Table of volume per atom, density of states near the Fermi level, degree of spin polarisation near the Fermi level and net spin moment per atom for crystals of space group P2/m

We calculated the volume per atom, density of states near the Fermi level, degree of spin polarisation near the Fermi level and net spin moment per atom of 12 crystals of space group P2/m with PBEsol, using VASP, and list them in the following table.

| crystal | volume per atom (Å³) | DOS within 0.2 eV of the Fermi level (states/eV per atom) | degree of spin polarisation (%) | net moment per atom (μB) |
|---|---|---|---|---|
| Co4NiCu2Ru | 11.10 | 1.26 | 50.51 | 0.914 |
| FeNi3 | 10.59 | 1.11 | 69.53 | 1.109 |
| Ni2AgAu | 13.74 | 1.09 | 59.75 | 0.173 |
| Co2CuAg | 12.31 | 1.06 | 69.53 | 0.817 |
| FeCo2Ni | 10.58 | 0.88 | 59.67 | 1.592 |
| FeNi | 10.79 | 0.83 | 52.65 | 1.584 |
| TiFeTe4 | 23.78 | 0.75 | 39.54 | 0.149 |
| LiScVS4 | 17.62 | 0.54 | 91.92 | 0.144 |
| NbCrMo2N4 | 9.56 | 0.54 | 4.74 | 0.041 |
| Li2TiNiS4 | 15.16 | 0.50 | 22.54 | 0.048 |
| HfTiNbVN4 | 10.02 | 0.47 | 1.89 | 0.050 |
| Li2CoGeO4 | 8.80 | 0.31 | 93.11 | 0.375 |

Of all entries, TiFeTe4 has the largest volume per atom, at 23.78 Å³, and Li2CoGeO4 the smallest volume per atom, at 8.80 Å³. Knowing the density of states near the Fermi level of a crystal here says little about its volume per atom. The mean volume per atom is 16.32 Å³ among the 3 crystals that contain titanium and 11.68 Å³ among the rest.